## Density and minimum optical phonon frequency, calculated for crystals that contain selenium

For 13 crystals that contain selenium, density and minimum optical phonon frequency were calculated with PET-OMat-S in UPET 0.3.1, and the table gives the results.

```
crystal	density (g/cm³)	min. optical phonon at Γ (cm⁻¹)
Li3Fe3Se4 (Cm)	4.2	51.4
Hg3Pb2SeS4 (Imm2)	6.5	-30.1
Sn2SeS (P4/mmm)	5.5	-87.2
Rb5CuSe3 (P-62m)	3.3	24.5
MgCd2Se2S (Cmc2_1)	4.4	39.7
CuBiSeO (P4/nmm)	8.6	44.8
AlTlSeS (R3m)	6.2	37.9
Au3Se2 (P-42_1m)	10.7	-30.7
Ti5Te2Se2 (C2/m)	6.0	85.9
SnPbSeS (Pmm2)	6.4	-110.1
Sn2Pb3Te3Se2 (Imm2)	7.2	-70.9
Te2SeO9 (P-3m1)	4.9	-204.8
RuMoTe2Se2 (P2/m)	7.8	99.9
```

- RuMoTe2Se2 has the highest minimum optical phonon frequency in the table, 99.9 cm⁻¹. The lowest belongs to Te2SeO9, with -204.8 cm⁻¹.
- In these data, minimum optical phonon frequency does not follow density in any clear way.
- For the 3 crystals that contain tin, the minimum optical phonon frequency averages -89.4 cm⁻¹. The remaining crystals average 11.8 cm⁻¹.

Where the phonon table shows a negative frequency, the frequency is imaginary and the structure is not stable in this form. Whether every crystal here can actually be made is not shown by calculations of this kind. Some exist only on paper.